Calculations with LDA, performed in SIESTA 5.4.2, yield the density, maximum zone-centre phonon frequency without LO shift, minimum optical phonon frequency and mean nearest-neighbour distance of the 13 crystals of three elements listed below.

\begin{tabular}{lrrrrr}
\hline
crystal & structure & density (g/cm³) & max. phonon at Γ, no LO shift (cm⁻¹) & min. optical phonon at Γ (cm⁻¹) & mean nearest-neighbour distance (Å) \\
\hline
K2PtC2 & P-3m1 & 4.4 & 1817 & 58.14 & 2.08 \\
VAlFe2 & Heusler & 7.2 & 398 & 240.48 & 2.42 \\
RbAgF3 & cubic perovskite & 5.3 & 492 & 78.13 & 2.31 \\
MgHgS2 & R-3m & 5.2 & 390 & 81.21 & 2.37 \\
NbVN2 & P-3m1 & 7.6 & 623 & 249.22 & 2.09 \\
CaMgS2 & P4/mmm & 2.7 & 330 & 113.78 & 2.70 \\
Al2SeS2 & P-3m1 & 3.1 & 520 & -115.26 & 2.26 \\
Ga2TeSe & P-6m2 & 5.4 & 304 & 13.69 & 2.49 \\
ZnGeN2 & P3m1 & 6.1 & 788 & 120.00 & 1.87 \\
Ge2SnS3 & P4/mmm & 4.8 & 251 & -103.12 & 2.69 \\
MgCuP & Pnma & 4.7 & 358 & 84.96 & 2.43 \\
Zr3TaC4 & P-6m2 & 7.3 & 691 & 136.99 & 2.19 \\
TaAl2Cu & P4/mmm & 8.8 & 386 & 141.14 & 2.69 \\
\hline
\end{tabular}

- Of all crystals listed, TaAl2Cu has the highest density (8.8 g/cm³) and CaMgS2 the lowest (2.7 g/cm³).
- A higher minimum optical phonon frequency goes, as a rule, with a higher density.
- A counterexample is provided by CaMgS2 and Ga2TeSe. The minimum optical phonon frequency is 113.78 cm⁻¹ for CaMgS2 and 13.69 cm⁻¹ for Ga2TeSe, so that of CaMgS2 is higher. The density is 2.7 g/cm³ for CaMgS2 and 5.4 g/cm³ for Ga2TeSe, so that of CaMgS2 is lower.
- The mean density is 4.0 g/cm³ over the 4 crystals that contain sulfur and 6.3 g/cm³ over the remaining ones.

It is common for LDA to underestimate volumes slightly, which leads to densities that are slightly too high. Imaginary phonon frequencies are listed as negative values in the table. Where such a value occurs, the structure is unstable in this form.